Computed minimum direct gaps for a set of crystals of three elements

For 12 crystals of three elements, the minimum direct gaps were calculated with G0W0@PBE, using ABINIT. The table collects the results. All calculations start from structures that had been relaxed with PBE. Unlike the other columns, the mean atomic mass comes from the chemical formula, not from the calculations.

| crystal | structure | mean atomic mass (u) | minimum direct gap (eV) |
|---|---|---|---|
| GePbI4 | C2/m | 131.2 | 1.98 |
| Sr3GeSe | P3m1 | 82.9 | 1.07 |
| Ag3BrCl2 | P-6m2 | 79.1 | 1.91 |
| GePbCl4 | R-3m | 70.3 | 4.35 |
| SrMg2As2 | P-3m1 | 57.2 | 2.13 |
| GaInN2 | P-4m2 | 53.1 | 0.58 |
| Al3As2P | P3m1 | 43.6 | 2.66 |
| KNbO3 | R3m | 36.0 | 4.82 |
| ZrTiO4 | P-4m2 | 33.8 | 3.89 |
| Sc2CS | P3m1 | 33.5 | 2.11 |
| YAlO3 | P3m1 | 32.8 | 4.37 |
| KClO3 | R3m | 24.5 | 8.81 |

Of all entries, KClO3 shows the largest minimum direct gap and GaInN2 the smallest minimum direct gap. Crystals with a higher mean atomic mass mostly have a smaller minimum direct gap.

Compare GePbCl4 with Sc2CS: a higher mean atomic mass for GePbCl4 (70.3 u against 33.5 u) comes with a larger minimum direct gap (4.35 eV against 2.11 eV). Averaged over the 4 crystals that contain oxygen, the minimum direct gap is 5.47 eV. For the remaining crystals it is 2.10 eV.